### Table of band gaps for crystals of two elements

Calculations with HSE06@PBE in GPAW 26.7.0 gave the band gaps listed here for 11 crystals of two elements. Structures used here come from an earlier relaxation with PBE+D3(BJ). The mean atomic mass is not a calculated result but follows from the formula.

<table>
<tr><th>crystal</th><th>structure</th><th>mean atomic mass (u)</th><th>band gap (eV)</th></tr>
<tr><td>InS</td><td>P-6m2</td><td>73</td><td>1.46</td></tr>
<tr><td>SnF4</td><td>I4/mmm</td><td>39</td><td>5.36</td></tr>
<tr><td>ZrS2</td><td>P2_1/c</td><td>52</td><td>1.58</td></tr>
<tr><td>CdTe</td><td>wurtzite</td><td>120</td><td>1.45</td></tr>
<tr><td>GeO2</td><td>rutile</td><td>35</td><td>3.17</td></tr>
<tr><td>BaCl2</td><td>Pnma</td><td>69</td><td>6.36</td></tr>
<tr><td>TeI2</td><td>rutile</td><td>127</td><td>1.11</td></tr>
<tr><td>Al2S3</td><td>P-3m1</td><td>30</td><td>1.92</td></tr>
<tr><td>CdS5</td><td>Pmn2_1</td><td>45</td><td>1.76</td></tr>
<tr><td>ZrCl2</td><td>R3m</td><td>54</td><td>1.32</td></tr>
<tr><td>BeCl2</td><td>Ibam</td><td>27</td><td>7.93</td></tr>
</table>

Across the table, the band gap tends to be smaller in crystals whose mean atomic mass is higher. Compare BaCl2 and Al2S3: the mean atomic mass is 69 u for BaCl2 and 30 u for Al2S3, while the band gap is 6.36 eV and 1.92 eV. So the crystal with the higher mean atomic mass here has the larger band gap. The mean band gap is 5.20 eV for the 3 crystals that contain chlorine and 2.23 eV for the others. The largest band gap in the table belongs to BeCl2, at 7.93 eV, and the smallest to TeI2, at 1.11 eV.